Crystals that contain tellurium compared by volume per atom and density

Calculations with r2SCAN in VASP provide the volume per atom and density of the 17 crystals that contain tellurium shown in the table below. The column of mean atomic mass is obtained from the formula of each crystal rather than from the calculations.

| crystal | mean atomic mass (u) | volume per atom (Å³) | density (g/cm³) |
|---|---|---|---|
| PdPt3Te8 (R-3) | 142.71 | 24.526 | 9.662 |
| Hg3Te2S (P-3m1) | 148.17 | 25.879 | 9.508 |
| Cd4Te3Se (P4/mmm) | 113.93 | 27.044 | 6.995 |
| AgTe3 (Im-3m) | 122.67 | 28.527 | 7.140 |
| CdCu2SnTe4 (I-42m) | 108.58 | 30.260 | 5.958 |
| MgZnTe2 (R3m) | 86.22 | 31.067 | 4.609 |
| Mg4Te3Se (P-4m2) | 69.87 | 31.667 | 3.664 |
| Ga2PbTe4 (Cccm) | 122.44 | 32.767 | 6.205 |
| Cd8Te5Se3 (Pm) | 110.89 | 32.792 | 5.615 |
| CdPb3Te4 (I4/mmm) | 155.55 | 33.241 | 7.771 |
| CdPb4Te5 (C2/m) | 157.92 | 33.474 | 7.834 |
| ZnHg3Te4 (Amm2) | 147.19 | 33.765 | 7.239 |
| Cd4HgTe4Se (P1) | 123.96 | 33.982 | 6.057 |
| SrCa2Te3 (C2/c) | 91.76 | 34.334 | 4.438 |
| Ba4Te3S (Pm-3m) | 120.52 | 41.568 | 4.814 |
| Si2GeSnTe8 (P3) | 105.69 | 49.685 | 3.532 |
| Cs4PbTeC (R3m) | 125.49 | 55.920 | 3.726 |

The density ranges from 3.532 g/cm³ for Si2GeSnTe8 to 9.662 g/cm³ for PdPt3Te8. In general, the mean atomic mass increases with the density, although the correspondence is not strict. One departure concerns Cd4Te3Se and Cs4PbTeC. With a density of 6.995 g/cm³, Cd4Te3Se exceeds Cs4PbTeC (3.726 g/cm³), while its mean atomic mass, at 113.93 u, is lower than that of Cs4PbTeC, at 125.49 u. Cs4PbTeC has the heavier atoms yet the lower density. This is explained by its volume per atom, 55.920 Å³ as opposed to 27.044 Å³ for Cd4Te3Se, since density is simply the mean atomic mass over the volume per atom. Another such case is that of PdPt3Te8 and CdPb3Te4. The density of PdPt3Te8, 9.662 g/cm³, is higher than that of CdPb3Te4, 7.771 g/cm³, whereas the mean atomic mass of PdPt3Te8 (142.71 u) is lower than that of CdPb3Te4 (155.55 u). The lower density of CdPb3Te4 relative to PdPt3Te8, despite its heavier atoms, follows from its volume per atom of 33.241 Å³, compared with 24.526 Å³. Density being mean atomic mass over volume per atom, no further explanation is required. A similar density does not guarantee a similar mean atomic mass: Mg4Te3Se and Cs4PbTeC, at 3.664 g/cm³ and 3.726 g/cm³, have a mean atomic mass of 69.87 u and 125.49 u respectively. The 3 crystals that contain mercury have a mean density of 7.601 g/cm³, compared with 5.854 g/cm³ for the remainder.